For 7 crystals of space group Immm we calculated the mean nearest-neighbour distance, bulk modulus and longitudinal speed of sound with SevenNet-l3i5 in SevenNet 0.13.0, and the results are gathered in the table below.

```
crystal        mean nearest-neighbour distance (Å)  bulk modulus (GPa)  longitudinal speed of sound (km/s)
Sr2PdSe3                                    2.7012                  45                                 3.7
Ca2Hf4ZnSnO12                               2.1343                 169                                 6.1
Sc4InN5                                     2.2575                 192                                 8.2
Ti2NbWO8                                    1.9981                 197                                 7.0
AlMo3                                       2.7106                 215                                 5.8
Hf2SiGeO8                                   1.8813                 225                                 7.1
CoMo3                                       2.6528                 241                                 5.5
```

In this table the mean nearest-neighbour distance and the bulk modulus show no clear relation to each other. A similar mean nearest-neighbour distance does not guarantee a similar bulk modulus, as Sr2PdSe3 and AlMo3 show. Their mean nearest-neighbour distance values are 2.7012 Å and 2.7106 Å, but their bulk modulus values are 45 GPa and 215 GPa. The highest bulk modulus in the table belongs to CoMo3 (241 GPa), and the lowest to Sr2PdSe3 (45 GPa).